**Calculated substitution energy and maximum atomic spin moment for point defects in crystals that contain oxygen**

The table below lists the substitution energy and maximum atomic spin moment of 11 point defects in crystals that contain oxygen, calculated with r2SCAN+D3(BJ) in the unnamed plane-wave code.

| crystal | crystal structure | defect | substitution energy (eV) | max. spin moment of an atom (μB) |
|---|---|---|---|---|
| SrO2 | Cmcm | K-doped, cell of 36 atoms | 4.08 | 0.182 |
| ScGaCu2O4 | P-3m1 | Hg-doped, cell of 32 atoms | 4.96 | 0.091 |
| Si3SnO8 | Immm | Bi-doped, cell of 48 atoms | 5.13 | 0.154 |
| HfO2 | Pca2_1 | H-doped, cell of 24 atoms | 6.40 | 0.090 |
| TiAl2O5 | Cmcm | Zn-doped, cell of 48 atoms | 6.43 | 0.249 |
| ZrO2 | P2_1/c | Mg-doped, cell of 24 atoms | 7.93 | 0.650 |
| Li2O | antifluorite | P-doped, cell of 48 atoms | 7.93 | 0.395 |
| TiO2 | I4_1/amd | Na-doped, cell of 54 atoms | 9.89 | 0.335 |
| Al2O3 | R-3c | Ag-doped, cell of 70 atoms | 10.08 | 0.802 |
| SrTiO3 | I4/mcm | Si-doped, cell of 40 atoms | 11.06 | 0.638 |
| Ta2O5 | Cmmm | Na-doped, cell of 28 atoms | 12.54 | 0.743 |

Crystals with a larger maximum atomic spin moment tend to have a higher substitution energy as well, although the trend is not perfect. The trend does not hold everywhere. Compare K-doped SrO2 and H-doped HfO2, with a maximum atomic spin moment of 0.182 μB and 0.090 μB respectively. Although K-doped SrO2 has the larger maximum atomic spin moment, its substitution energy of 4.08 eV is lower than the 6.40 eV found for H-doped HfO2. The maximum atomic spin moment ranges from 0.090 μB for H-doped HfO2 to 0.802 μB for Ag-doped Al2O3.